Using GPAW 26.7.0 at the WC level, we calculated the estimated Vickers hardness, volume per atom and transverse speed of sound of 6 crystals that contain arsenic. The table summarizes the results.

| crystal | structure | estimated Vickers hardness (GPa) | volume per atom (Å³) | transverse speed of sound (km/s) |
|---|---|---|---|---|
| AlGaB2As4 | P-42m | 9.5 | 18.01 | 3.6 |
| Al3AsP2 | I-4m2 | 6.6 | 21.27 | 3.9 |
| Ga5As4P | I-4 | 6.5 | 22.50 | 2.9 |
| AlAs | wurtzite | 5.7 | 22.94 | 3.2 |
| Al2SbAs | P-4m2 | 5.1 | 25.90 | 2.9 |
| In2AsP | P-4m2 | 4.3 | 26.69 | 2.3 |

The largest volume per atom belongs to In2AsP (26.69 Å³), the smallest to AlGaB2As4 (18.01 Å³). Ranked by estimated Vickers hardness, the crystals fall in precisely the opposite sequence to their ranking by volume per atom.